## Calculated net spin moments per atom of crystals of three elements

In the following table I have gathered the net spin moments per atom of 16 crystals of three elements, which were obtained from HSE03 calculations carried out in VASP 6.6.1. Before these calculations, the structures of the crystals had been relaxed with a different method, PBE. The column for mean atomic mass follows from the formula alone and is therefore not a calculated result.

```
crystal                    mean atomic mass (u)  net moment per atom (μB)
TiIn3O6 (R3)                                 49                      0.05
TiVO4 (Pmc2_1)                               27                      0.17
FePtGe2 (P2_1)                               99                      0.00
TiAl3O6 (R3)                                 22                      0.10
Al2FeF9 (P-3m1)                              23                      0.42
ZnCo3F8 (P2/m)                               33                      0.75
CsCuCl3 (P6_3/mmc)                           61                      0.20
LaFeS3 (cubic perovskite)                    58                      0.93
CsCoCl3 (P6_3/mmc)                           60                      0.60
FeSO4 (Cmcm)                                 25                      0.67
Li2FeTe2 (P-4m2)                             65                      0.80
CaMnTe2 (C2/m)                               88                      0.00
MnHgTe2 (P-4m2)                             128                      0.00
MnCdTe2 (P3m1)                              106                      1.25
V2Mn2O7 (C2/m)                               29                      0.91
Mn2TeSe (P-4m2)                              79                      2.50
```

If the table is split into the 3 crystals that contain titanium and the others, the mean net spin moment per atom is 0.11 μB for the first group and 0.69 μB for the second. There is no clear link between the mean atomic mass and the net spin moment per atom in the data collected here.